**Band gaps of crystals that contain sulfur**

For 13 crystals that contain sulfur, the band gaps were calculated with GLLB-SC using GPAW, and the results are collected in the table below. The crystal structures were relaxed beforehand with r2SCAN+rVV10, a different method from the one used for the values here. The mean atomic mass listed here requires no calculation beyond averaging the atomic masses in the formula.

| crystal | structure | band gap (eV) | mean atomic mass (u) |
|---|---|---|---|
| Mo4Te5SeS2 | Cm | 0.70 | 97.07 |
| MoS2 | R3m | 1.37 | 53.36 |
| Sn8Te5S3 | Cm | 0.95 | 105.24 |
| MgSnS2 | P4/nmm | 1.45 | 51.78 |
| Sn4Te2SeS | Pm | 0.93 | 105.13 |
| Mo4Te5Se2S | Cm | 0.70 | 100.98 |
| Mo4TeS7 | R3m | 1.44 | 61.32 |
| Ga2SeS | P-6m2 | 2.14 | 62.62 |
| PdGeS3 | C2/m | 2.05 | 55.05 |
| PbS | rock salt | 1.06 | 119.63 |
| SnS | Pnma | 1.38 | 75.38 |
| W2Mo2Se7S | P3m1 | 0.80 | 95.37 |
| Ge5Sn3Se4S4 | Pm | 1.44 | 72.71 |

- Among the crystals that contain tellurium, 5 in all, the mean band gap comes to 0.94 eV, whereas the other entries give a mean of 1.46 eV.
- As a rule, though not without exceptions, the crystals with a higher mean atomic mass are those with a smaller band gap.
- One departure from the trend involves PbS and Mo4Te5SeS2. The mean atomic mass is 119.63 u for PbS and 97.07 u for Mo4Te5SeS2, whereas the band gap is 1.06 eV and 0.70 eV respectively, so the band gap of PbS is larger despite its higher mean atomic mass.
- Ga2SeS and MoS2 also run against the tendency, in that the higher mean atomic mass belongs to Ga2SeS (62.62 u, against 53.36 u for MoS2), while the band gap of Ga2SeS, 2.14 eV, is larger than the 1.37 eV found for MoS2.

Some of the crystals considered exist only on paper, and calculations of this type give no indication of whether all of them can be made.